The table lists the minimum direct gaps of 11 crystals that contain aluminium, calculated with GLLB-SC in GPAW 26.7.0. Structural relaxation was done separately, with PBE. No calculation is needed for the mean atomic mass, which the formula fixes.

| crystal | structure | minimum direct gap (eV) | mean atomic mass (u) |
|---|---|---|---|
| Al3In2As3P2 | Cm | 2.1 | 59.73 |
| NbAlO4 | P-4m2 | 4.2 | 30.65 |
| AlInP2 | R3m | 2.6 | 50.94 |
| AlCl3 | R-3c | 5.9 | 33.33 |
| Al4SbAsP2 | Cm | 1.7 | 45.82 |
| AlGa3As2P2 | Pm | 2.0 | 55.99 |
| GaAlP2 | R3m | 2.9 | 39.66 |
| Al5InP6 | Cm | 3.1 | 36.30 |
| GaAlP2 | Pmc2_1 | 2.6 | 39.66 |
| AlGa2N3 | P3m1 | 3.6 | 34.74 |
| AlGa2BAs4 | Pm | 1.0 | 59.62 |

In this set, the minimum direct gap is largest for AlCl3 (5.9 eV) and smallest for AlGa2BAs4 (1.0 eV). As the mean atomic mass rises, the minimum direct gap mostly drops, though not in every case.

Al3In2As3P2 runs against this trend: its mean atomic mass is higher than that of Al4SbAsP2 (59.73 u against 45.82 u), yet its minimum direct gap, at 2.1 eV, is larger than the 1.7 eV of Al4SbAsP2. The 4 crystals that contain arsenic have a mean minimum direct gap of 1.7 eV, the others 3.6 eV.

Some of these crystals exist only on paper, and calculations like these cannot tell which ones can be made.